## Calculated density, band gap and mean nearest-neighbour distance across crystals that contain fluorine

We run SIESTA with AM05 on 12 crystals that contain fluorine and report their calculated density, band gap and mean nearest-neighbour distance in the table.

| crystal | density (g/cm³) | band gap (eV) | mean nearest-neighbour distance (Å) |
|---|---|---|---|
| NaPF6 (Fm-3m) | 2.30 | 7.170 | 1.72 |
| MgF2 (rutile) | 3.03 | 6.667 | 2.02 |
| FeF2 (rutile) | 4.35 | 0.000 | 2.03 |
| K2NaScF6 (Fm-3m) | 2.77 | 6.909 | 2.24 |
| Sr3HfF10 (Pmmm) | 5.68 | 4.844 | 2.29 |
| HfSn3F10 (Pmmm) | 6.44 | 2.158 | 2.30 |
| CaCdF4 (P4/mmm) | 4.78 | 4.259 | 2.34 |
| Cs2CuSbF6 (P4/mmm) | 4.72 | 0.000 | 2.35 |
| RbCdF3 (cubic perovskite) | 4.79 | 3.200 | 2.41 |
| SrF2 (fluorite) | 4.26 | 6.973 | 2.51 |
| Cd2AsF (P-6m2) | 5.88 | 0.000 | 2.59 |
| Rb3NaF4 (Pm-3m) | 3.57 | 5.208 | 2.74 |

Crystals with a larger band gap mostly have a lower density. Sr3HfF10 and FeF2 run against this tendency: Sr3HfF10 has the larger band gap of the two (4.844 eV against 0.000 eV), yet its density, 5.68 g/cm³, is higher than that of FeF2, 4.35 g/cm³. Splitting the table, we find a mean band gap of 6.429 eV for the 3 crystals that contain sodium and of 3.122 eV for all others.